## Electron affinity, band gap and ionisation energy for films with (010) faces

Each of the 16 films with (010) faces below appears with its electron affinity, band gap and ionisation energy, computed with PBEsol in VASP.

```
crystal,crystal structure,film,electron affinity (eV),band gap (eV),ionisation energy (eV)
Mg2ZnHgSe4(010),Cm,6.3 Å,3.9,2.0,5.88
Ga2In2BiP3(010),Cm,4.1 Å,3.6,1.4,5.06
ZnInAgTe3(010),Cm,8.9 Å,3.9,1.2,5.07
Ge4Te2SeS(010),Cm,8.0 Å,4.1,0.6,4.70
SiGe(010),Cm,"7.9 Å, H-capped",3.5,1.1,4.56
PdSeS(010),P2_1/c,5.8 Å,4.7,0.5,5.19
OsP2(010),Pnnm,11.8 Å,4.9,0.5,5.39
Si7C(010),Cm,3.6 Å,4.4,0.7,5.11
Sb2Te2Se(010),C2/m,8.4 Å,4.3,0.4,4.72
AlGa3As3P(010),Cm,4.0 Å,3.8,1.6,5.42
KSeCN(010),Pbcm,6.7 Å,2.0,3.8,5.73
B4PN3(010),Cm,6.5 Å,4.3,0.8,5.09
AlInAsP(010),Pm,14.3 Å,4.4,0.8,5.24
Ge3Sn(010),P2_1/m,"4.1 Å, H-capped",2.9,2.4,5.34
Cu2SiSeS2(010),Imm2,11.0 Å,4.2,0.4,4.57
GaAlP2(010),Pmc2_1,13.3 Å,3.9,1.5,5.43
```

Of all entries, OsP2(010) has the largest electron affinity (4.9 eV) and KSeCN(010) the smallest (2.0 eV). On the whole, the electron affinity runs against the band gap, with a larger band gap usually accompanied by a smaller electron affinity. For Mg2ZnHgSe4(010) and SiGe(010), the tendency is reversed. Although Mg2ZnHgSe4(010) has the larger band gap (2.0 eV against 1.1 eV), its electron affinity of 3.9 eV is larger than that of SiGe(010), 3.5 eV.